Calculated degree of spin polarisation near the Fermi level, Fermi velocity and net spin moment per atom for crystals of space group P4/mmm

Calculations with vdW-DF-C09 in SIESTA gave degree of spin polarisation near the Fermi level, Fermi velocity and net spin moment per atom for 6 crystals of space group P4/mmm, as tabulated below. Geometries come from an earlier relaxation with PBE.

| crystal | degree of spin polarisation (%) | mean Fermi velocity (×10⁵ m/s) | net moment per atom (μB) |
|---|---|---|---|
| FePt | 42.16 | 4.993 | 1.6 |
| FeNiPt2 | 53.22 | 3.478 | 1.2 |
| FeNiIr2 | 15.87 | 3.109 | 0.8 |
| FeNi | 44.55 | 4.631 | 1.6 |
| FeCo2Ni | 60.81 | 3.207 | 1.6 |
| FeNiAu2 | 75.44 | 2.252 | 0.9 |

FePt has the highest Fermi velocity, 4.993 ×10⁵ m/s, and FeNiAu2 the lowest, 2.252 ×10⁵ m/s. Crystals with a larger net spin moment per atom mostly have a higher Fermi velocity as well. FeCo2Ni and FeNiPt2 do not fit this pattern. Net spin moment per atom is larger for FeCo2Ni (1.6 μB against 1.2 μB), while its Fermi velocity is lower (3.207 ×10⁵ m/s against 3.478 ×10⁵ m/s).